The following table gives calculated maximum atomic spin moments for 9 crystals of space group F-43m. The calculations used AM05 and were carried out in SIESTA. The structures used here were first relaxed with PBEsol. The tabulated values were then calculated on those fixed structures. The mean atomic mass follows from the formula, so it does not depend on the method used.

| crystal | max. spin moment of an atom (μB) | mean atomic mass (u) |
|---|---|---|
| MgAl4CoO8 | 2.521 | 23 |
| MnCoRhGe | 3.249 | 72 |
| TiNbCo4 | 0.006 | 63 |
| MgTi4CoO8 | 1.891 | 29 |
| InFeAgPd | 3.114 | 96 |
| NbCo4W | 0.114 | 85 |
| MgCr4CoO8 | 2.802 | 30 |
| VAlFeCo | 0.521 | 48 |
| GaMo4S8 | 0.009 | 55 |

The largest maximum atomic spin moment in the table belongs to MnCoRhGe, and the smallest maximum atomic spin moment belongs to TiNbCo4. There is no clear connection here between mean atomic mass and maximum atomic spin moment. For the 3 crystals that contain magnesium, the mean maximum atomic spin moment comes to 2.405 μB. For all others it comes to 1.169 μB.